Computed density and mean nearest-neighbour distance for crystals of three elements

This table brings together 10 crystals of three elements and their density and mean nearest-neighbour distance. The numbers come from PW91 calculations run in SIESTA 5.4.2. Keep in mind that the mean atomic mass column is taken from the formula, not from the calculations.

| crystal | mean atomic mass (u) | density (g/cm³) | mean nearest-neighbour distance (Å) |
|---|---|---|---|
| Al2PN (P3m1) | 24.7 | 2.7 | 2.0473 |
| Mg3CdO4 (Cm) | 31.2 | 3.8 | 2.0269 |
| Li2ZrTi (Imma) | 38.2 | 3.2 | 2.9258 |
| HfTiO4 (Pc) | 48.4 | 7.3 | 1.9233 |
| Re2MoO9 (Cmmm) | 51.0 | 5.7 | 1.8849 |
| Zn6SeS5 (P3m1) | 52.6 | 4.2 | 2.3607 |
| Mo2SiGe3 (Pm) | 73.0 | 7.6 | 2.5964 |
| CsPbF3 (cubic perovskite) | 79.4 | 5.6 | 2.6501 |
| In2SeN (R-3m) | 80.7 | 7.0 | 2.5930 |
| Hf4CN2 (Cmme) | 107.7 | 13.0 | 2.2500 |

- The density ranges from 2.7 g/cm³ for Al2PN up to 13.0 g/cm³ for Hf4CN2.
- A higher density mostly goes with a higher mean atomic mass here, although the trend is not strict.
- Not all crystals follow this pattern. The density is higher for HfTiO4 (7.3 g/cm³) than for CsPbF3 (5.6 g/cm³), whereas the mean atomic mass of HfTiO4 (48.4 u) is lower than that of CsPbF3 (79.4 u).
- CsPbF3 has heavier atoms than HfTiO4, but they also take up more room, 23.5 Å³ per atom compared with 11.0 Å³. Density is mean atomic mass over volume per atom, so this larger volume is what makes CsPbF3 the less dense crystal.

As a rule, volumes from PW91 are slightly larger than measured, so the densities it gives are slightly lower than measured.